We calculate the mean nearest-neighbour distance and longitudinal speed of sound of 19 crystals with the cubic Laves structure with PET-MAD-S 1.6 in UPET and collect the values in the table below.

| crystal | mean nearest-neighbour distance (Å) | longitudinal speed of sound (km/s) |
|---|---|---|
| V2W | 2.60 | 5.2 |
| TaNb2 | 2.85 | 4.4 |
| LaPt2 | 2.93 | 3.5 |
| CaPd2 | 2.88 | 4.4 |
| MgAg2 | 2.90 | 3.9 |
| NbZn2 | 2.65 | 5.3 |
| Au2Bi | 3.01 | 3.0 |
| BaPt2 | 2.99 | 3.5 |
| TaV2 | 2.65 | 5.1 |
| SrPd2 | 2.94 | 4.0 |
| YPt2 | 2.86 | 4.2 |
| CdPd2 | 2.78 | 3.9 |
| NaAu2 | 2.94 | 3.1 |
| LaRh2 | 2.87 | 4.4 |
| LaMg2 | 3.27 | 4.0 |
| Au2Pb | 3.01 | 2.6 |
| ZrV2 | 2.76 | 4.8 |
| SrPt2 | 2.93 | 3.9 |
| ZrAl2 | 2.80 | 7.3 |

A larger mean nearest-neighbour distance tends to go with a lower longitudinal speed of sound. CaPd2 breaks the pattern relative to CdPd2. Its mean nearest-neighbour distance is larger (2.88 Å against 2.78 Å), and still its longitudinal speed of sound is higher (4.4 km/s against 3.9 km/s). A further counterexample comes from LaMg2 and LaPt2. The mean nearest-neighbour distance of LaMg2 (3.27 Å) exceeds that of LaPt2 (2.93 Å), yet LaMg2 has a longitudinal speed of sound of 4.0 km/s, which is higher than the 3.5 km/s of LaPt2.